### Results for point defects in crystals that contain phosphorus: maximum shift of a host atom, maximum atomic spin moment and outward shift of the neighbours

I computed the maximum shift of a host atom, maximum atomic spin moment and outward shift of the neighbours of 9 point defects in crystals that contain phosphorus at the PBEsol level with Quantum ESPRESSO, and the table below summarizes the values.

```
crystal    crystal structure                                                                                                   defect  max. shift of a host atom (Å)  max. spin moment of an atom (μB)  mean outward shift of neighbours (Å)
Al2PN                    R3m                                                         P-on-Al antisite (4-fold site), cell of 28 atoms                          0.214                             0.002                                  −0.2
SrMn2P2                P-3m1                                                                             Mn vacancy, cell of 29 atoms                          0.119                             2.069                                   0.1
Al2AsP                   R3m                                   As vacancy, +1.2% biaxial strain in the (0001) plane, cell of 27 atoms                          0.332                             0.085                                  −0.3
CaCo2P2               I4/mmm                                                                       P-on-Co antisite, cell of 25 atoms                          0.160                             0.568                                   0.2
YPO4                I4_1/amd                                                                              Y vacancy, cell of 35 atoms                          0.085                             0.265                                   0.1
Li2Fe2AsP               Cmm2  Fe-on-Li antisite (next to 1 As, 4 Fe and 4 P), +1% biaxial strain in the (110) plane, cell of 24 atoms                          0.070                             2.675                                   0.0
BPO4                     I-4                                                                        B-on-P antisite, cell of 30 atoms                          0.210                             0.319                                  −0.1
Al2GaP3                 P3m1                                                                       P-on-Ga antisite, cell of 24 atoms                          0.032                             0.013                                   0.0
Al3Ga2P5                  Cm                                                                P vacancy (site 4 of 5), cell of 29 atoms                          0.342                             0.103                                  −0.2
```

Crystals with a larger outward shift of the neighbours tend to have a smaller maximum shift of a host atom, although the trend is not without exceptions. For the P-on-Co antisite in CaCo2P2 and the P-on-Ga antisite in Al2GaP3, the trend is reversed: the P-on-Co antisite in CaCo2P2 has the larger outward shift of the neighbours of the two (0.2 Å and 0.0 Å), but the maximum shift of a host atom of the P-on-Co antisite in CaCo2P2 (0.160 Å) is larger than that of the P-on-Ga antisite in Al2GaP3 (0.032 Å). The comparison of the Mn vacancy in SrMn2P2 with the Fe-on-Li antisite in Li2Fe2AsP gives another exception. The outward shift of the neighbours of the Mn vacancy in SrMn2P2, 0.1 Å, is larger than the 0.0 Å of the Fe-on-Li antisite in Li2Fe2AsP, whereas the maximum shift of a host atom of the Mn vacancy in SrMn2P2, 0.119 Å, is larger than the 0.070 Å of the Fe-on-Li antisite in Li2Fe2AsP. Averaged over the 4 crystals that contain aluminium, the outward shift of the neighbours is −0.2 Å. For the remaining crystals, the mean is 0.1 Å.